Each row holds one of 9 films with (001) faces, with its minimum direct gap and ionisation energy as calculated by HSE06@PBE in GPAW. The calculations start from structures already relaxed with PBE.

| crystal | crystal structure | film | minimum direct gap (eV) | ionisation energy (eV) |
|---|---|---|---|---|
| SiO2(001) | P4_12_12 | 8.9 Å | 5.51 | 9.51 |
| HfGeO4(001) | I4_1/a | 10.6 Å | 5.54 | 8.85 |
| GeO2(001) | – | 7 Å, Ge at the surface | 2.02 | 8.49 |
| Al4GeO8(001) | C2/m | 15.2 Å | 3.64 | 7.94 |
| AgCl(001) | rock salt | 16.8 Å | 3.78 | 6.71 |
| Na4SnS4(001) | P-42_1c | 3.5 Å | 3.15 | 6.39 |
| Si2Ge(001) | C2/m | 4.5 Å, H-capped | 2.65 | 5.47 |
| WSBr(001) | F-43m | 10.1 Å | 1.51 | 4.87 |
| CdAs(001) | Pbca | 12.2 Å | 0.98 | 4.86 |

Crystals with a larger minimum direct gap mostly have a higher ionisation energy as well. AgCl(001) breaks the pattern relative to GeO2(001). Its minimum direct gap is larger (3.78 eV against 2.02 eV), while its ionisation energy is lower (6.71 eV against 8.49 eV).